**Point defects in crystals that contain titanium: calculated defect formation energy, outward shift of the neighbours and maximum shift of a host atom**

For 9 point defects in crystals that contain titanium I calculated the defect formation energy, outward shift of the neighbours and maximum shift of a host atom with r2SCAN, running the calculations in VASP. The results are in the table that follows.

| crystal | crystal structure | defect | defect formation energy (eV) | mean outward shift of neighbours (Å) | max. shift of a host atom (Å) |
|---|---|---|---|---|---|
| TiSiO4 | C2/m | O vacancy (next to 3 Si), cell of 35 atoms | 3.63 | 0.226 | 1.12 |
| HfTiAl4O10 | Amm2 | Al vacancy (site 1 of 2), cell of 47 atoms | 12.59 | 0.173 | 0.28 |
| Zr2TiPtSi4 | Pm | Pt-on-Si antisite (next to 2 Pt, 3 Si, 1 Ti and 4 Zr), cell of 32 atoms | -0.89 | 0.049 | 0.20 |
| ZrHfTi2O8 | P2 | O vacancy (site 1 of 4), cell of 23 atoms | 6.33 | 0.053 | 0.12 |
| ZrTi3C3N | R3m | Ti vacancy (site 3 of 3), cell of 31 atoms | 7.10 | 0.094 | 0.11 |
| HfTiN | Cmmm | Ti-on-Hf antisite, cell of 24 atoms | 0.11 | -0.047 | 0.06 |
| TiNbC2 | R-3m | Nb-on-Ti antisite, cell of 28 atoms | 0.73 | 0.021 | 0.02 |
| TiAlRu2 | Heusler | Ru vacancy, cell of 31 atoms | 2.49 | -0.006 | 0.02 |
| HfTi3Ni4Si4 | P-43m | Ni-on-Ti antisite, cell of 24 atoms | 3.86 | -0.015 | 0.02 |

If I take the 3 crystals that contain oxygen, their maximum shifts of a host atom average 0.51 Å. For the rest of the table the average is 0.07 Å. Crystals with a larger outward shift of the neighbours mostly have a larger maximum shift of a host atom as well. The Ti vacancy in ZrTi3C3N and the Pt-on-Si antisite in Zr2TiPtSi4 go against this: with 0.094 Å against 0.049 Å, the Ti vacancy in ZrTi3C3N has the larger outward shift of the neighbours, while its maximum shift of a host atom (0.11 Å) is smaller than that of the Pt-on-Si antisite in Zr2TiPtSi4 (0.20 Å).